### Comparing crystals that contain hafnium by volume per atom, minimum optical phonon frequency and maximum zone-centre phonon frequency without LO shift

Below are 12 crystals that contain hafnium with their volume per atom, minimum optical phonon frequency and maximum zone-centre phonon frequency without LO shift, as calculated in UPET with PET-MAD-S 1.6.

| crystal | volume per atom (Å³) | min. optical phonon at Γ (cm⁻¹) | max. phonon at Γ, no LO shift (cm⁻¹) |
|---|---|---|---|
| HfAl (P4/mmm) | 18.410 | 246.5 | 291 |
| ZrHfTi2N4 (I-4m2) | 10.811 | 154.8 | 546 |
| HfNb2MoN4 (Pmm2) | 10.678 | 147.1 | 690 |
| HfNb2MoN4 (Cm) | 10.667 | 137.9 | 662 |
| Hf2NbC2N (I4mm) | 11.784 | 109.6 | 635 |
| Hf3CN2 (P-3m1) | 11.957 | 95.2 | 585 |
| ZrHfMo2C4 (C2/m) | 11.438 | 74.6 | 669 |
| Y2HfNb (Pmm2) | 25.300 | 56.6 | 164 |
| ZrHf2TiN2 (Amm2) | 14.747 | 42.2 | 579 |
| Hf2Pt2SeS7 (Cm) | 21.871 | 35.4 | 336 |
| HfMoSe5 (I4mm) | 40.345 | -47.1 | 292 |
| HfTiSi2 (Pmmm) | 15.967 | -79.1 | 360 |

The volume per atom ranges from 10.667 Å³ for HfNb2MoN4 (Cm) up to 40.345 Å³ for HfMoSe5. There is a rough trend that the maximum zone-centre phonon frequency without LO shift is lower where the volume per atom is larger. The trend breaks for Hf2NbC2N and ZrHfTi2N4. Hf2NbC2N has a volume per atom of 11.784 Å³ and ZrHfTi2N4 one of 10.811 Å³, yet the maximum zone-centre phonon frequency without LO shift is 635 cm⁻¹ for Hf2NbC2N and 546 cm⁻¹ for ZrHfTi2N4, so higher for Hf2NbC2N. The mean volume per atom is 11.774 Å³ for the 6 crystals that contain nitrogen and 22.222 Å³ for all other crystals in the table.

A negative value in the phonon table marks an imaginary frequency, which means the structure is not stable in this form.